Crystals of space group R3 that contain germanium: calculated maximum zone-centre phonon frequency without LO shift, minimum optical phonon frequency and band gap

The following values of maximum zone-centre phonon frequency without LO shift, minimum optical phonon frequency and band gap for 11 crystals of space group R3 that contain germanium are calculated, not measured. The calculations used PBE as implemented in VASP.

| crystal | max. phonon at Γ, no LO shift (cm⁻¹) | min. optical phonon at Γ (cm⁻¹) | band gap (eV) |
|---|---|---|---|
| Co4Si3Ge | 410 | 172.0 | 0.000 |
| Si7Ge | 435 | 126.5 | 0.000 |
| Co3IrSi3Ge | 391 | 123.2 | 0.000 |
| Ru4Si3Ge | 424 | 144.9 | 0.179 |
| Si5GeSnC5 | 772 | 139.7 | 1.603 |
| Li2GeTeO6 | 728 | 218.5 | 1.773 |
| TiCd2GeO6 | 644 | 103.1 | 2.209 |
| TiZn2GeO6 | 658 | 120.4 | 2.637 |
| TiBe2GeO6 | 778 | 107.2 | 3.045 |
| Ca2TiGeO6 | 656 | 169.7 | 3.140 |
| Mg2TiGeO6 | 679 | 188.2 | 3.167 |

The maximum zone-centre phonon frequency without LO shift and the band gap tend to go up and down together across the table. Ca2TiGeO6 does not follow this pattern: its band gap is larger than that of Si5GeSnC5 (3.140 eV against 1.603 eV), yet its maximum zone-centre phonon frequency without LO shift is lower (656 cm⁻¹ against 772 cm⁻¹). The same departure is seen for TiZn2GeO6 relative to Li2GeTeO6, where TiZn2GeO6 has the larger band gap (2.637 eV against 1.773 eV) and yet a maximum zone-centre phonon frequency without LO shift that is lower (658 cm⁻¹ versus 728 cm⁻¹). Among the 6 crystals that contain oxygen, the band gap averages 2.662 eV. Among the remaining crystals it averages 0.356 eV. PBE tends to give band gaps below the measured values. It should be borne in mind that such calculations do not establish whether all of these crystals can be made. Some are only on paper.